## Results for point defects in crystals that contain arsenic: maximum gap near the Fermi level and outward shift of the neighbours

The table lists the maximum gap near the Fermi level and outward shift of the neighbours of 13 point defects in crystals that contain arsenic. All values were calculated with PBE in VASP.

```
crystal	crystal structure	defect	max. gap near the Fermi level (eV)	mean outward shift of neighbours (Å)
In2AsP	P-4m2	P vacancy, cell of 31 atoms	0.54	-0.205
Al3Ga2Sb2As3	Cm	Al-on-Ga antisite (next to 4 As), cell of 30 atoms	0.40	-0.011
AlGa2As2P	I-4m2	As-on-Al antisite, cell of 30 atoms	0.53	0.139
Al4SbAsP2	P-42m	As vacancy, cell of 31 atoms	0.41	-0.259
Al5GaAs5P	Pm	Ga-on-Al antisite (site 1 of 5), cell of 24 atoms	1.37	0.009
Cu6As2P3Br3	R3	Br-on-As antisite (site 2 of 2), cell of 28 atoms	0.61	0.159
AlAs	zinc blende	As-on-Al antisite, cell of 32 atoms	0.53	0.141
K2Be2AsP	P-6m2	Be vacancy (next to 3 P), cell of 23 atoms	0.35	0.197
Al3Ga3As2P4	Pmm2	As-on-Al antisite (site 1 of 3), cell of 24 atoms	0.22	0.131
Al2GaAs2P	P3m1	P-on-As antisite (next to 4 Al), cell of 24 atoms	1.27	-0.059
AlInAsP	Pmm2	As-on-In antisite, cell of 32 atoms	0.42	-0.008
Ga3InAsP3	P3m1	P-on-As antisite, cell of 32 atoms	0.60	-0.059
In4As3P	I-42m	As vacancy (site 2 of 2), cell of 31 atoms	0.23	-0.071
```

No crystal in the table exceeds the outward shift of the neighbours of the Be vacancy in K2Be2AsP, which is 0.197 Å. None falls below that of the As vacancy in Al4SbAsP2, which is -0.259 Å. The maximum gap near the Fermi level and the outward shift of the neighbours show no clear relation in this table. Split the table into the 4 crystals that contain indium and the others. The mean outward shift of the neighbours is -0.086 Å in the first group. It is 0.050 Å in the second.